Listed below are 10 point defects in crystals that contain oxygen with their change in volume per atom, maximum atomic spin moment and distance to the site's neighbours, as computed with revTPSS in VASP 6.6.1.

| crystal | crystal structure | defect | change in volume (%) | max. spin moment of an atom (μB) | mean distance to neighbours (Å) |
|---|---|---|---|---|---|
| Li4H8Br3ClO4 | Pm | 25% Ni | -2.178 | 0.9 | 2.057 |
| CdSb2O6 | P-31m | Mo-doped, cell of 27 atoms | -0.196 | 0.7 | 1.980 |
| KIO3 | P1 | 25% Si | 0.324 | 0.1 | 1.585 |
| SrTiO3 | P4/mmm | 16.7% N, +1% biaxial strain in the (001) plane | 1.559 | 0.5 | 2.009 |
| ScBO3 | R-3c | Ge-doped, cell of 40 atoms | 2.082 | 0.3 | 1.832 |
| Hf2SiSnO8 | I-4m2 | In-doped, cell of 48 atoms | 2.412 | 0.1 | 2.020 |
| ZrO2 | Ccce | 25% N, −3.6% biaxial strain in the (110) plane | 2.630 | 0.5 | 2.431 |
| ZnCdSiO4 | I2_12_12_1 | P-doped, cell of 28 atoms | 3.959 | 0.3 | 2.228 |
| CaO | rock salt | 12.5% Ge | 11.855 | 0.7 | 2.657 |
| SrSnO3 | Imma | 16.7% P | 15.030 | 0.3 | 2.507 |

The table shows a tendency for the change in volume per atom to rise with the distance to the site's neighbours. Contrary to this tendency, the change in volume per atom of Li4H8Br3ClO4 with 25% Ni (-2.178 %) is smaller than that of Ge-doped ScBO3 (2.082 %), even though the distance to the site's neighbours of Li4H8Br3ClO4 with 25% Ni (2.057 Å) is larger than that of Ge-doped ScBO3 (1.832 Å). The distance to the site's neighbours ranges from 1.585 Å for KIO3 with 25% Si to 2.657 Å for CaO with 12.5% Ge.